### Table of mean nearest-neighbour distance and maximum zone-centre phonon frequency without LO shift for crystals that contain nitrogen

Using the unnamed code, I obtained the mean nearest-neighbour distance and maximum zone-centre phonon frequency without LO shift of 12 crystals that contain nitrogen at the PBE level. These calculated values are listed in the table.

```
crystal           mean nearest-neighbour distance (Å)  max. phonon at Γ, no LO shift (cm⁻¹)
Zr6CN3 (R3)                                      2.27                                   550
ZrMoN2 (P-3m1)                                   2.23                                   542
AlGa2As2N (P3m1)                                 2.22                                   535
Sr3Mg3N4 (P2/m)                                  2.21                                   690
YSc2Al2N5 (R3m)                                  2.19                                   690
Ta3Mo3N4 (P4mm)                                  2.18                                   589
AlInSbN (P3m1)                                   2.18                                   646
Ti2HgN2 (P4mm)                                   2.10                                   611
Sc3AlGa2N6 (Cm)                                  1.99                                   723
AlGa5N6 (P3m1)                                   1.95                                   756
V3Bi3N8 (Pm)                                     1.94                                   912
ZrSiN2O (P2_1)                                   1.76                                   929
```

The maximum zone-centre phonon frequency without LO shift ranges from 535 cm⁻¹ for AlGa2As2N to 929 cm⁻¹ for ZrSiN2O. On the whole, the maximum zone-centre phonon frequency without LO shift falls as the mean nearest-neighbour distance rises: where the mean nearest-neighbour distance is larger, the maximum zone-centre phonon frequency without LO shift is mostly lower. An exception is Sr3Mg3N4: its mean nearest-neighbour distance of 2.21 Å is larger than that of Ta3Mo3N4 (2.18 Å), but its maximum zone-centre phonon frequency without LO shift is higher, 690 cm⁻¹ compared with 589 cm⁻¹. A further exception is found for YSc2Al2N5 and Ti2HgN2: YSc2Al2N5 has the larger mean nearest-neighbour distance (2.19 Å against 2.10 Å), yet its maximum zone-centre phonon frequency without LO shift of 690 cm⁻¹ is higher than the 611 cm⁻¹ of Ti2HgN2.